### Crystals that contain indium, computed effective hole mass, mean nearest-neighbour distance, Young's modulus and effective electron mass

For 6 crystals that contain indium, effective hole mass, mean nearest-neighbour distance, Young's modulus and effective electron mass were calculated with rVV10, using the unnamed code. The results are tabulated below.

| crystal | structure | hole mass (mₑ) | mean nearest-neighbour distance (Å) | Young's modulus (GPa) | electron mass (mₑ) |
|---|---|---|---|---|---|
| ScInTe3 | Cmc2_1 | 0.34 | 2.8595 | 33.4 | 0.43 |
| GaInSeS2 | Cmc2_1 | 0.73 | 2.3984 | 48.4 | 0.13 |
| InBiS3 | R3m | 0.65 | 2.7094 | 35.4 | 0.24 |
| Ga3InS4 | P3m1 | 0.28 | 2.4243 | 49.3 | 0.14 |
| GaInS2 | P6_3mc | 0.22 | 2.4741 | 44.0 | 0.12 |
| InSbSe3 | R3m | 0.37 | 2.8198 | 33.9 | 0.24 |

Crystals with a higher Young's modulus mostly have a smaller mean nearest-neighbour distance. An exception: Ga3InS4 has a higher Young's modulus than GaInSeS2 (49.3 GPa, 48.4 GPa), while its mean nearest-neighbour distance of 2.4243 Å is larger than the 2.3984 Å of GaInSeS2. ScInTe3 has the largest mean nearest-neighbour distance, 2.8595 Å. GaInSeS2 has the smallest, 2.3984 Å.